This table covers 8 crystals of space group Pm. The columns give band gaps, calculated with PBE in CP2K 2026.2. Before these calculations, the structures had been relaxed with rVV10. The mean atomic mass follows directly from the formula. It was not calculated.

| crystal | mean atomic mass (u) | band gap (eV) |
|---|---|---|
| CrMo3O12 | 33.2 | 1.01 |
| Mo3TeO12 | 38.0 | 0.00 |
| WMo3O12 | 41.5 | 1.38 |
| ReMo3O12 | 41.6 | 0.00 |
| BiSbAs2O8 | 50.7 | 3.05 |
| Ge3SnSe3S | 75.7 | 0.74 |
| Ge3SnTeSe3 | 87.6 | 0.62 |
| ZrPtSb2Br2 | 114.9 | 0.00 |

WMo3O12 and ReMo3O12 have nearly the same mean atomic mass, 41.5 u and 41.6 u. Their band gap differs clearly: 1.38 eV against 0.00 eV. Here the mean atomic mass says little about the band gap. No clear trend is seen.

PBE usually gives band gaps below the measured values. Some of these crystals exist only on paper. Calculations of this kind cannot tell which ones can be made.